### Calculated maximum zone-centre phonon frequency without LO shift, minimum optical phonon frequency and density of crystals of space group I4_1/amd

This table holds calculated maximum zone-centre phonon frequency without LO shift, minimum optical phonon frequency and density for 10 crystals of space group I4_1/amd, obtained with r2SCAN in VASP.

```
crystal  max. phonon at Γ, no LO shift (cm⁻¹)  min. optical phonon at Γ (cm⁻¹)  density (g/cm³)
Si2Ge                                     489                           111.85            3.415
YPO4                                     1040                           122.43            4.265
YScN2                                     495                            71.72            5.125
YGaN2                                     647                          -255.85            6.227
ScInN2                                    522                           146.09            6.440
YInN2                                     506                           120.21            7.005
Sn                                        127                            48.44            7.168
MgHfN2                                    584                           135.87            8.662
ThGa2                                     264                            54.70            9.283
LuInN2                                    512                           117.74           10.045
```

Across the table, the density gave no clear indication of the maximum zone-centre phonon frequency without LO shift.

Negative entries in the table of phonon frequencies denoted imaginary frequencies. Where they appeared, the structure was not stable in the form computed.